In the table I have put together the electron affinity, ionisation energy and minimum direct gap of 10 films with (11-20) faces. I calculated every value myself in GPAW at the HSE06@PBE level. Before these calculations, I had relaxed the crystal structures with PBEsol.

| crystal | crystal structure | film | electron affinity (eV) | ionisation energy (eV) | minimum direct gap (eV) |
|---|---|---|---|---|---|
| BaCa2S3(11-20) | P-3m1 | 8.3 Å | 1.63 | 4.924 | 3.37 |
| Zn2SeS(11-20) | P3m1 | 3.9 Å | 2.88 | 6.905 | 4.02 |
| MgTe(11-20) | wurtzite | 11.4 Å | 2.89 | 6.334 | 3.44 |
| Cd2PI(11-20) | R3m | 4.3 Å | 3.15 | 6.167 | 3.24 |
| CdPbSe2(11-20) | R-3m | 4.2 Å | 3.22 | 5.532 | 2.70 |
| ZnCdTe2(11-20) | – | 9 Å, Te at the surface | 3.33 | 5.688 | 2.36 |
| AlInAsP(11-20) | R3m | 4.1 Å | 3.38 | 5.963 | 2.72 |
| Li2TaNbO6(11-20) | R-3 | 7.7 Å | 3.40 | 8.104 | 4.72 |
| Al2GaInP4(11-20) | P3m1 | 7.8 Å | 3.50 | 6.051 | 2.55 |
| GaSb(11-20) | wurtzite | 12.9 Å | 3.71 | 4.843 | 1.43 |

At the top of the range for ionisation energy is Li2TaNbO6(11-20) with 8.104 eV, and at the bottom is GaSb(11-20) with 4.843 eV. Crystals with a larger minimum direct gap mostly have a higher ionisation energy as well, though this is a tendency and not a strict rule. I noticed at least one case that does not fit. With 3.37 eV, the minimum direct gap of BaCa2S3(11-20) is larger than the 2.55 eV of Al2GaInP4(11-20), but the ionisation energy of BaCa2S3(11-20) is lower, at 4.924 eV against 6.051 eV.